Calculated density of states near the Fermi level and density of crystals that contain gold

The values below are calculated with PBEsol in VASP and cover the density of states near the Fermi level and density of 8 crystals that contain gold.

```
crystal    structure  DOS within 0.2 eV of the Fermi level (states/eV per atom)  density (g/cm³)
Au3SiSn3          Cm                                                      0.349            10.45
Nb3Au4        I4/mmm                                                      0.743            14.76
AuPdGe2       Pmn2_1                                                      0.402            10.79
Au3Pd3Sn2       R-3m                                                      0.381            13.89
Li2AuSb        F-43m                                                      0.080             8.02
ZnNiAuRh       F-43m                                                      1.067            13.07
AuPd3           Cmmm                                                      1.490            14.16
Zn2Au         I4/mmm                                                      0.253            12.11
```

- With 14.76 g/cm³, Nb3Au4 tops the table in density, and Li2AuSb comes last with 8.02 g/cm³.
- The data show a broad trend in which the density is higher where the density of states near the Fermi level is higher.
- Au3SiSn3 departs from this trend: its density of states near the Fermi level is higher than that of Zn2Au (0.349 states/eV per atom against 0.253 states/eV per atom), yet its density is lower (10.45 g/cm³ against 12.11 g/cm³).